### Crystals of space group C2/m that contain germanium and their calculated mean nearest-neighbour distance and Debye temperature

We consider 15 crystals of space group C2/m that contain germanium. Their mean nearest-neighbour distance and Debye temperature, given in the table, are results of PBEsol calculations carried out in the unnamed code.

```
crystal   mean nearest-neighbour distance (Å)  elastic Debye temperature (K)
Si3Ge                                    2.36                            520
Si4Ge                                    2.36                            537
Ti3GeO8                                  1.92                            761
GeSn2Se4                                 2.74                            189
GeSn3O8                                  1.97                            557
HfGeO4                                   1.84                            318
ReGe2                                    2.53                            395
Ca2Ge3O8                                 1.94                            534
Si3GeO8                                  1.78                           1019
SiGePb                                   2.50                            233
SiGe                                     2.37                            451
GeSn2Te4                                 2.94                            159
ZrGeO4                                   1.84                            350
IrGe                                     2.50                            339
GeSn5Se6                                 2.89                            259
```

The mean nearest-neighbour distance ranges from 1.78 Å for Si3GeO8 to 2.94 Å for GeSn2Te4. On the whole, crystals with a larger mean nearest-neighbour distance have a lower Debye temperature. The tendency does not hold in every case. Compare Si3Ge and HfGeO4: the former has the larger mean nearest-neighbour distance (2.36 Å against 1.84 Å), but its Debye temperature is higher (520 K against 318 K). A second exception is found in Si4Ge and ZrGeO4: Si4Ge has the larger mean nearest-neighbour distance (2.36 Å against 1.84 Å), yet its Debye temperature of 537 K is higher than that of ZrGeO4, which is 350 K.